## The calculated gap between filled and empty levels and maximum atomic spin moment of a set of point defects in crystals that contain tin

For each of 9 point defects in crystals that contain tin, the table gives the gap between filled and empty levels and maximum atomic spin moment, computed with HSE06 using the VASP code. The crystal structures had already been relaxed with r2SCAN before these calculations were made.

| crystal | crystal structure | defect | gap between filled and empty levels (eV) | max. spin moment of an atom (μB) |
|---|---|---|---|---|
| Cu2ZnSnS4 | I-4 | Pd-doped, cell of 32 atoms | 0.00 | 0.001 |
| Si2Ge3SnN8 | Pm | N interstitial, cell of 29 atoms | 2.52 | 0.401 |
| Zn2Sn3O8 | P6_3mc | Sn vacancy, cell of 25 atoms | 1.14 | 0.735 |
| PbSnS2 | Amm2 | S-on-Pb antisite, cell of 24 atoms | 0.47 | 0.665 |
| GeSn2Se5S | – | Sb-doped, sheet, cell of 27 atoms | 0.41 | 0.158 |
| Rb2SnBr3Cl3 | Fmm2 | Cl interstitial, cell of 37 atoms | 1.62 | 0.507 |
| SnSiO4 | C222_1 | Sb-doped, cell of 24 atoms | 1.85 | 0.238 |
| Zn4GeSnO8 | F-43m | Sn-on-Zn antisite, cell of 28 atoms | 0.00 | 0.000 |
| ZnSnO3 | R3c | V-doped, cell of 40 atoms | 2.69 | 0.991 |

On the whole, crystals with a larger maximum atomic spin moment also have a larger gap between filled and empty levels, though the rule is not strict. The trend is not without exceptions. The maximum atomic spin moment of the Sn vacancy in Zn2Sn3O8 is larger than that of the N interstitial in Si2Ge3SnN8, 0.735 μB compared with 0.401 μB, but the gap between filled and empty levels of the Sn vacancy in Zn2Sn3O8 is smaller: 1.14 eV against 2.52 eV. The S-on-Pb antisite in PbSnS2 and Sb-doped SnSiO4 break the pattern too: the S-on-Pb antisite in PbSnS2 has the larger maximum atomic spin moment (0.665 μB against 0.238 μB), yet its gap between filled and empty levels, at 0.47 eV, is smaller than that of Sb-doped SnSiO4 (1.85 eV).